Volume per atom, shear modulus, bulk modulus and density of crystals that contain gold

Listed here are 19 crystals that contain gold with their volume per atom, shear modulus, bulk modulus and density, calculated at the EAM level using LAMMPS.

```
crystal	volume per atom (Å³)	shear modulus (GPa)	bulk modulus (GPa)	density (g/cm³)
Au5Pt3 (P4mm)	16.340	32.80	181.3	19.944
AgAu5Pt6 (I4mm)	16.014	39.31	188.6	19.556
Au7Pt (Fm-3m)	16.724	28.35	167.0	19.533
Au6Pt6W3Mo (I4mm)	16.672	29.34	185.2	18.673
Au3Pt3WMo (I4mm)	16.602	29.99	179.9	18.203
AgAu2PdPt2 (Amm2)	15.840	41.35	182.0	17.444
Cu3Au5 (I4/mmm)	14.633	43.91	212.8	16.673
Au3Pd5 (I4/mmm)	15.554	39.17	179.2	14.986
CoCuAu2 (C2/m)	14.382	40.33	154.3	14.907
AgAu2Pd3 (Amm2)	15.837	38.80	166.7	14.348
AuPd3 (Cu3Au type)	15.273	41.52	182.1	14.032
Ni5Au3 (I4/mmm)	13.316	37.66	134.2	13.785
AgAuPd2 (Pmm2)	15.797	39.51	163.1	13.604
Ni2Au (I4/mmm)	13.023	30.69	141.3	13.361
Ni2AuPd (I-4m2)	13.613	36.05	143.4	12.832
Ag3Au (P4/mmm)	16.920	32.26	110.8	12.772
Cu3Au (Cu3Au type)	13.185	24.35	104.6	12.204
Ni2AgAu (C2/m)	14.410	36.64	136.6	12.164
Co5Ag6Au (P3m1)	14.723	45.39	142.3	10.704
```

At 212.8 GPa, the bulk modulus of Cu3Au5 is the highest in the set. The lowest bulk modulus belongs to Cu3Au, with 104.6 GPa. Where one crystal has a higher density than another, its bulk modulus is in most cases higher too. Au5Pt3 does not fit this tendency: its density is higher than that of Cu3Au5 (19.944 g/cm³ against 16.673 g/cm³), yet its bulk modulus is lower (181.3 GPa against 212.8 GPa). A similar density need not mean a similar bulk modulus. AuPd3 and Ni5Au3 have densities of 14.032 g/cm³ and 13.785 g/cm³, but bulk moduli of 182.1 GPa and 134.2 GPa. The 6 crystals that contain platinum have a mean bulk modulus of 180.7 GPa, and the others one of 151.6 GPa.